# Calculated volume per atom, band gap and density for crystals of space group Pm

This table holds calculated volume per atom, band gap and density for 10 crystals of space group Pm. The method was r2SCAN+rVV10, and the unnamed program. Unlike the other columns, the mean atomic mass was not calculated but derived from the formula.

```
crystal       volume per atom (Å³)  band gap (eV)  density (g/cm³)  mean atomic mass (u)
Ni3PtSi3Ge                  12.981            0.0              8.4                  66.0
Co3Mo3Si2Sn2                15.081            0.0              8.3                  75.8
Ni3IrSi4                    12.505            0.0              8.0                  60.1
HfWO5                       13.353            1.1              7.9                  63.2
Ni3RuSi4                    12.234            0.0              6.6                  48.7
In2Bi2Te3S3                 28.904            0.7              6.5                 112.7
Ga2Bi2Te3S3                 26.855            0.2              6.4                 103.6
Al2Bi2Te3S3                 26.853            0.7              5.9                  95.1
Sb4Te2SeS3                  28.085            0.6              5.4                  91.7
CrMo3O12                    12.123            1.4              4.6                  33.2
```

The series Al2Bi2Te3S3 0.7 eV, Ga2Bi2Te3S3 0.2 eV, In2Bi2Te3S3 0.7 eV replaces one element by the next heavier member of its group each time. The band gap does not change in one direction along it. As a tendency, the crystals whose band gap is larger show a lower density. An exception is found in HfWO5 and Ga2Bi2Te3S3: the band gap of HfWO5 is larger (1.1 eV against 0.2 eV), but its density of 7.9 g/cm³ is higher than the 6.4 g/cm³ of Ga2Bi2Te3S3. Averaged over the 4 crystals that contain silicon, the band gap is 0.0 eV, against 0.8 eV for the remaining crystals.